Calculated transverse speed of sound, bulk modulus and maximum zone-centre phonon frequency without LO shift for crystals of two elements

The table covers 17 crystals of two elements. Its columns give the transverse speed of sound, bulk modulus and maximum zone-centre phonon frequency without LO shift, computed with MACE-MPA-0 in MACE 0.3.16.

| crystal | structure | transverse speed of sound (km/s) | bulk modulus (GPa) | max. phonon at Γ, no LO shift (cm⁻¹) |
|---|---|---|---|---|
| La7Co3 | P6_3mc | 1.471 | 42.4 | 125.0 |
| LuBi2 | Cmce | 1.304 | 53.3 | 92.3 |
| La2As | I4/mmm | 2.171 | 56.9 | 143.1 |
| Si9Ge5 | R3m | 3.660 | 79.7 | 408.9 |
| TiAl | P4/mmm | 4.295 | 125.1 | 273.0 |
| VCu3 | Pmmn | 2.546 | 129.1 | 229.7 |
| AlFe | CsCl type | 3.914 | 140.0 | 294.4 |
| Mn2Ni5 | Immm | 3.040 | 150.3 | 237.7 |
| Co2Cu | I4/mmm | 3.022 | 167.2 | 221.8 |
| Ta3Nb5 | Pmmm | 1.366 | 176.1 | 203.8 |
| Fe2Ni5 | C2/m | 3.139 | 187.3 | 244.2 |
| Fe7W | Im-3m | 2.970 | 206.8 | 261.0 |
| NbNi4 | I4/m | 3.074 | 207.9 | 219.6 |
| CoRh | WC type | 3.346 | 226.1 | 258.6 |
| Rh2Ru | Immm | 3.803 | 312.2 | 178.6 |
| AlRe3 | R-3m | 2.072 | 322.1 | 242.0 |
| NbW3 | Cmmm | 2.777 | 324.4 | 219.4 |

Of all the crystals here, NbW3 has the highest bulk modulus: 324.4 GPa. At the other end sits La7Co3, with 42.4 GPa. Sorting by bulk modulus does not sort by transverse speed of sound. In this set they seem unrelated. Split the table in two. The 3 crystals that contain niobium have a mean bulk modulus of 236.1 GPa. The others have a mean of 157.0 GPa.